Here are 9 point defects in crystals that contain sulfur with their maximum gap near the Fermi level, outward shift of the neighbours, maximum shift of a host atom and defect formation energy, calculated with PBE+D3(BJ) using GPAW 26.7.0.

| crystal | crystal structure | defect | max. gap near the Fermi level (eV) | mean outward shift of neighbours (Å) | max. shift of a host atom (Å) | defect formation energy (eV) |
|---|---|---|---|---|---|---|
| WMoSe3S | P3m1 | W-on-Mo antisite, cell of 24 atoms | 0.71 | 0.0 | 0.006 | 0.25 |
| MoSeS | P-6m2 | Se-on-S antisite, cell of 24 atoms | 0.68 | 0.0 | 0.026 | 0.46 |
| Hf3Se2S4 | P3m1 | Se-on-S antisite (site 3 of 4), cell of 36 atoms | 0.40 | 0.0 | 0.039 | 0.59 |
| Ga7InSe7S | P3m1 | Se vacancy (site 1 of 7), cell of 47 atoms | 0.44 | -0.4 | 0.368 | 2.87 |
| W4Se3S5 | Cm | Se vacancy (site 2 of 3), cell of 23 atoms | 0.48 | -0.1 | 0.082 | 3.05 |
| WMoTe2S2 | P3m1 | S vacancy (next to 3 W), cell of 23 atoms | 0.37 | -0.1 | 0.082 | 3.92 |
| Al4Se3S | P3m1 | S vacancy, cell of 31 atoms | 0.70 | -0.2 | 0.179 | 4.02 |
| W2TeS3 | Imm2 | S-on-W antisite (site 3 of 3), cell of 24 atoms | 0.31 | 0.0 | 0.097 | 5.18 |
| W2SeS3 | P3m1 | Se-on-W antisite (next to 6 S), cell of 24 atoms | 0.42 | 0.1 | 0.123 | 5.91 |

There is a tendency for a higher defect formation energy to come with a larger maximum shift of a host atom. Against this, the S-on-W antisite in W2TeS3 has a higher defect formation energy than the Se vacancy in Ga7InSe7S (5.18 eV against 2.87 eV), while its maximum shift of a host atom is smaller: 0.097 Å against 0.368 Å. Taking the 3 crystals that contain molybdenum, the mean defect formation energy is 1.54 eV, against 3.60 eV for the rest. Of all the crystals here, the Se-on-W antisite in W2SeS3 has the highest defect formation energy (5.91 eV) and the W-on-Mo antisite in WMoSe3S the lowest (0.25 eV).

For the defects, I assumed neutral charge, with energies given for exchange of atoms with the pure elements.